This table covers 12 crystals that contain lead. The columns give minimum direct gaps, calculated with r2SCAN in the unnamed plane-wave code. The structures used here come from a relaxation with PBE. That step came first. The mean atomic mass follows directly from the formula. It was not calculated.

```
crystal                mean atomic mass (u)  minimum direct gap (eV)
Si2PbN4 (Cc)                             46                    1.267
NaLaTi4Pb2O12 (P-42m)                    48                    2.147
Sr2ZrPbO6 (P4/mmm)                       57                    1.463
SrZr2PbO6 (P4mm)                         57                    3.828
SrPbBi4O8 (Amm2)                         90                    1.711
Pb2BrClF2 (P4mm)                         95                    3.458
CdPbSeS (R3m)                           108                    1.646
HgSnPb4S6 (P-3m1)                       112                    0.603
Hg5PbS6 (Pm)                            117                    0.721
CdHgPb3Se5 (Imm2)                       133                    1.177
Pb3Se2S (Immm)                          135                    0.727
Pb6Te2SeS3 (P2/m)                       139                    0.522
```

SrZr2PbO6 has the largest minimum direct gap in the table, 3.828 eV. The smallest minimum direct gap belongs to Pb6Te2SeS3, with 0.522 eV. Crystals with a larger minimum direct gap mostly have a lower mean atomic mass. Pb2BrClF2 does not follow this. Its minimum direct gap is larger than that of Si2PbN4, 3.458 eV against 1.267 eV. Yet its mean atomic mass is higher: 95 u against 46 u. 5 crystals contain sulfur. Their mean minimum direct gap is 0.844 eV. For the others it is 2.150 eV.